# Table of maximum zone-centre phonon frequency without LO shift and mean nearest-neighbour distance for crystals of space group P6/mmm

The table lists 10 crystals of space group P6/mmm. For each, it gives the maximum zone-centre phonon frequency without LO shift and mean nearest-neighbour distance. The values were calculated with LDA in SIESTA.

\begin{tabular}{lrr}
\hline
crystal & max. phonon at Γ, no LO shift (cm⁻¹) & mean nearest-neighbour distance (Å) \\
\hline
VB2 & 967.31 & 1.90 \\
WO3 & 1012.61 & 1.89 \\
Li3As & 513.15 & 2.49 \\
TaB2 & 836.41 & 1.98 \\
Li3N & 726.29 & 2.00 \\
MgB2 & 700.63 & 2.00 \\
BaAu5 & 187.90 & 2.88 \\
ScRe6Ge6 & 300.57 & 2.61 \\
SrHfCu10 & 358.83 & 2.48 \\
AlB2 & 1021.66 & 1.94 \\
\hline
\end{tabular}

- Of all the crystals, BaAu5 reached the largest mean nearest-neighbour distance: 2.88 Å. WO3 had the smallest mean nearest-neighbour distance: 1.89 Å.
- Maximum zone-centre phonon frequency without LO shift and mean nearest-neighbour distance tended to move in opposite directions. A higher maximum zone-centre phonon frequency without LO shift usually came with a smaller mean nearest-neighbour distance.
- Compare Li3As with SrHfCu10. The maximum zone-centre phonon frequency without LO shift of Li3As was 513.15 cm⁻¹, that of SrHfCu10 was 358.83 cm⁻¹. The mean nearest-neighbour distance came to 2.49 Å and 2.48 Å. So the mean nearest-neighbour distance of Li3As was larger, against the tendency.